## Calculated band gaps for crystals with the rock-salt structure

I ran 8 crystals with the rock-salt structure through FLEUR MaX-R8.1 at the revPBE level. The table gives their band gaps. Before these runs, the structures were relaxed with a different method, PBEsol. The mean atomic mass is not a result of the runs. It comes from the formula.

```
crystal  mean atomic mass (u)  band gap (eV)
PbSe                      143           0.31
LuS                       104           0.00
SnAs                       97           0.00
AgBr                       94           0.79
CaTe                       84           1.50
SrO                        52           3.39
YN                         51           0.19
TiC                        30           0.00
```

For YN the mean atomic mass is 51 u, for SrO it is 52 u, so nearly the same. The band gap is 0.19 eV for YN but 3.39 eV for SrO. I see no clear link between mean atomic mass and band gap in this table.